For 21 point defects in crystals that contain zinc, we calculated the distance to the site's neighbours and change in volume per atom using MACE-MPA-0 as implemented in MACE 0.3.16, and the results are collected here.

```
crystal     crystal structure                                                              defect  mean distance to neighbours (Å)  change in volume (%)
KZnP                 P6_3/mmc  Ba-doped, −1% biaxial strain in the (0001) plane, cell of 24 atoms                            3.473                −0.585
ZnSnAs2                 I-42d                                          Bi-doped, cell of 32 atoms                            2.792                 0.970
LaZn2AlAs              P4/nmm                                                              25% Cd                            2.709                 3.682
ZnTe                 wurtzite                                          Pd-doped, cell of 36 atoms                            2.670                 0.111
Zn4BeTe4Se                R3m                                          Al-doped, cell of 30 atoms                            2.637                −0.732
MnZn                CsCl type                                          Ga-doped, cell of 32 atoms                            2.604                −0.062
MgZnSe2                  P3m1                                          As-doped, cell of 32 atoms                            2.529                 0.808
ZnAg2GeS4                 I-4                                          In-doped, cell of 32 atoms                            2.477                 2.054
Zn3Se2S                  P3m1                                          As-doped, cell of 24 atoms                            2.399                 0.159
Zn2Cd2HgS5                R3m                                          Cu-doped, cell of 40 atoms                            2.392                −0.323
Zn3CdSe2S2               P3m1                                                            8.33% Al                            2.335                 0.331
ZnIn2Se4                I-42m                                                              10% Si                            2.326                −2.169
ZnGa2O4                spinel                                           P-doped, cell of 28 atoms                            2.237                 4.090
Cu2ZnSnS4                 I-4                                          Ni-doped, cell of 32 atoms                            2.234                −1.448
ZnCdW2O8                   P2                                                             12.5% N                            2.151                 1.004
ZnSnO3                   P2/c                                                            12.5% Al                            2.017                −2.484
MgZn2CdO4                P3m1                                          Ni-doped, cell of 32 atoms                            2.013                −0.310
MgZnSi2O6                  R3                                          Sb-doped, cell of 40 atoms                            2.011                 3.876
Ba2ZnMoO6               Fm-3m                                           N-doped, cell of 40 atoms                            1.973                 0.136
Zn3CdO4                  P3m1                                                            16.7% Al                            1.894                 1.502
MgZnO2                 Pmn2_1                                          Al-doped, cell of 32 atoms                            1.808                −0.416
```

The distance to the site's neighbours ranges from 1.808 Å for Al-doped MgZnO2 to 3.473 Å for Ba-doped KZnP. No clear trend links the distance to the site's neighbours to the change in volume per atom within this table.

For the 8 crystals that contain oxygen, the distance to the site's neighbours averages 2.013 Å. The other crystals average 2.583 Å. For Ni-doped MgZn2CdO4 and Sb-doped MgZnSi2O6, the distance to the site's neighbours is almost the same (2.013 Å and 2.011 Å), while the change in volume per atom differs markedly (−0.310 % and 3.876 %).